Calculated bulk modulus and minimum optical phonon frequency of crystals that contain tellurium

The bulk modulus and minimum optical phonon frequency of 8 crystals that contain tellurium are listed below. They were computed with LAMMPS 22 Jul 2025, using Stillinger-Weber.

| crystal | bulk modulus (GPa) | min. optical phonon at Γ (cm⁻¹) |
|---|---|---|
| Zn6Te4SeS (P3) | 76 | 72.8 |
| Zn2Cd2TeSe3 (Pmm2) | 60 | 65.2 |
| Zn3Cd3Te5S (Cm) | 52 | 48.9 |
| Zn3Cd2HgTe6 (P3m1) | 48 | 23.1 |
| HgZnTe2 (P3m1) | 48 | 45.2 |
| Cd2Hg3Te4Se (Imm2) | 44 | 35.9 |
| CdHg2Te3 (C222) | 42 | 47.5 |
| CdTe (P3_121) | 25 | 22.3 |

The minimum optical phonon frequency is highest for Zn6Te4SeS, with 72.8 cm⁻¹. It is lowest for CdTe, with 22.3 cm⁻¹. Most crystals with a higher minimum optical phonon frequency also have a higher bulk modulus. The rule is not strict. Compare CdHg2Te3 with Zn3Cd2HgTe6. The minimum optical phonon frequency is higher for CdHg2Te3 (47.5 cm⁻¹) than for Zn3Cd2HgTe6 (23.1 cm⁻¹). Still, the bulk modulus of CdHg2Te3 is lower, at 42 GPa against 48 GPa. Among the crystals, 3 contain selenium. Their mean minimum optical phonon frequency is 58.0 cm⁻¹, against 37.4 cm⁻¹ for the rest.